This table gives 7 crystals of space group C2/c that contain nitrogen with their lattice parameter c, density and mean nearest-neighbour distance, calculated in UPET 0.3.1 with PET-MAD-S 1.6+D3(BJ). The mean atomic mass is fixed by the formula and is not a result of the runs.

\begin{tabular}{lrrrr}
\hline
crystal & mean atomic mass (u) & c (Å) & density (g/cm³) & mean nearest-neighbour distance (Å) \\
\hline
BiSbN2F2 & 66.12 & 5.469 & 7.553 & 2.07 \\
BiAsN2F2 & 58.32 & 5.205 & 6.384 & 1.81 \\
Sc3InN4 & 38.21 & 5.536 & 5.516 & 2.23 \\
Ca3In2N4 & 45.10 & 5.911 & 4.832 & 2.24 \\
Ca3Ga2N4 & 35.08 & 5.534 & 4.324 & 2.11 \\
Ca3Al2N4 & 25.58 & 5.479 & 3.244 & 2.07 \\
Ca3Sc2N4 & 29.57 & 6.183 & 3.177 & 2.23 \\
\hline
\end{tabular}

Lattice parameter c tends to be larger where mean nearest-neighbour distance is larger. One exception: the mean nearest-neighbour distance of Ca3In2N4 is larger than that of Ca3Sc2N4, 2.24 Å against 2.23 Å, yet its lattice parameter c, 5.911 Å, is smaller than 6.183 Å. The 4 crystals that contain calcium have a mean lattice parameter c of 5.777 Å, the rest 5.403 Å.